Crystals that contain aluminium compared by density of states near the Fermi level, Debye temperature, band gap and Fermi velocity

We calculated the density of states near the Fermi level, Debye temperature, band gap and Fermi velocity of 11 crystals that contain aluminium. The method was PBE, and the runs were done in Quantum ESPRESSO 7.5.

\begin{tabular}{lrrrrr}
\hline
crystal & structure & DOS within 0.2 eV of the Fermi level (states/eV per atom) & elastic Debye temperature (K) & band gap (eV) & mean Fermi velocity (×10⁵ m/s) \\
\hline
Al2Au & antifluorite & 0.305 & 284.11 & 0.0 & 10.9 \\
Al2Pd & antifluorite & 0.388 & 330.00 & 0.0 & 10.6 \\
Al2Pt & antifluorite & 0.396 & 287.04 & 0.0 & 9.9 \\
Al2CuAg & P2/m & 0.330 & 299.07 & 0.0 & 8.9 \\
Al2CuPt & P2/m & 0.325 & 336.01 & 0.0 & 7.3 \\
Al2CuRh & P4/mmm & 0.307 & 432.78 & 0.0 & 7.2 \\
Al3Ni & Cu3Au type & 0.472 & 406.10 & 0.0 & 7.2 \\
Al3Rh & Cu3Au type & 0.328 & 398.50 & 0.0 & 5.9 \\
ScZnAlPd & F-43m & 0.430 & 309.65 & 0.0 & 5.3 \\
MnAl & P4/mmm & 0.540 & 561.88 & 0.0 & 4.6 \\
Al2NiRu & Heusler & 0.411 & 497.73 & 0.0 & 4.4 \\
\hline
\end{tabular}

In the table, MnAl has the highest Debye temperature. That value is 561.88 K. At the other end sits Al2Au, with 284.11 K. Now compare the Fermi velocity with the Debye temperature. Crystals whose Fermi velocity is higher mostly have a lower Debye temperature. This is a tendency, not a strict rule. Compare Al2CuRh with ScZnAlPd. The Fermi velocity is 7.2 ×10⁵ m/s for Al2CuRh and 5.3 ×10⁵ m/s for ScZnAlPd. The Debye temperature is 432.78 K for Al2CuRh and 309.65 K for ScZnAlPd. So here the trend breaks, since the Debye temperature of Al2CuRh is higher. One more exception involves Al2Pd and Al2CuAg. On Fermi velocity, Al2Pd is ahead with the higher value: 10.6 ×10⁵ m/s against 8.9 ×10⁵ m/s. On Debye temperature, though, Al2Pd comes out higher: 330.00 K against 299.07 K.

PBE usually underestimates band gaps compared with measurements.